# Computed maximum atomic spin moment and gap between filled and empty levels for point defects in crystals that contain oxygen

Calculated values of maximum atomic spin moment and gap between filled and empty levels for 6 point defects in crystals that contain oxygen are given below. All runs used revPBE in SIESTA. The crystal structures had been relaxed with PBE before these calculations.

| crystal | crystal structure | defect | max. spin moment of an atom (μB) | gap between filled and empty levels (eV) |
|---|---|---|---|---|
| Y2Si2O7 | C2/m | Si vacancy, cell of 32 atoms | 1.00 | 0.5 |
| SiO2 | C2 | Si vacancy (site 3 of 4), cell of 23 atoms | 0.83 | 0.4 |
| MgZn5O6 | Cm | Cu-doped, cell of 24 atoms | 0.57 | 0.0 |
| Ba2TiO4 | I4/mmm | H interstitial, cell of 36 atoms | 0.35 | 0.8 |
| GaInO3 | R-3 | Ga vacancy, cell of 39 atoms | 0.48 | 0.0 |
| AlGaIn2O6 | P-6m2 | In vacancy, cell of 29 atoms | 0.37 | 0.0 |

Comparing the gap between filled and empty levels with the maximum atomic spin moment gave no clear pattern for this set.